# Densities of states near the Fermi level of crystals of three elements from calculation

For 11 crystals of three elements, the following table gives the densities of states near the Fermi level. These values come from calculations with LDA, carried out in SIESTA. It should be kept in mind that the geometries come from a prior relaxation with PBEsol. The mean atomic mass requires no calculation of the crystal at all, since it follows from the formula.

| crystal | structure | DOS within 0.2 eV of the Fermi level (states/eV per atom) | mean atomic mass (u) |
|---|---|---|---|
| TaNbC | P3m1 | 0.32 | 95 |
| CrFeTe2 | P-3m1 | 0.53 | 91 |
| FeCoSn2 | P2_1 | 0.77 | 88 |
| SrSnP | P4/nmm | 0.26 | 79 |
| Sb2CS | P6_3/mmc | 0.25 | 72 |
| VGaGe2 | R3m | 0.71 | 66 |
| Ni3SiGe | Cmcm | 0.40 | 55 |
| Co2RuSi3 | P4/mmm | 0.53 | 51 |
| Y2PdO4 | I4/mmm | 0.28 | 50 |
| NbSnO4 | R-3m | 0.30 | 46 |
| MoSiC2 | P6_3mc | 0.44 | 37 |

FeCoSn2 stands out with a density of states near the Fermi level of 0.77 states/eV per atom, the highest in the table, while the density of states near the Fermi level of Sb2CS, at 0.25 states/eV per atom, is the lowest. No clear trend emerges when the density of states near the Fermi level is set against the mean atomic mass for the crystals listed here. Co2RuSi3 and Y2PdO4 have nearly the same mean atomic mass, 51 u and 50 u, yet their density of states near the Fermi level differs clearly, at 0.53 states/eV per atom and 0.28 states/eV per atom respectively.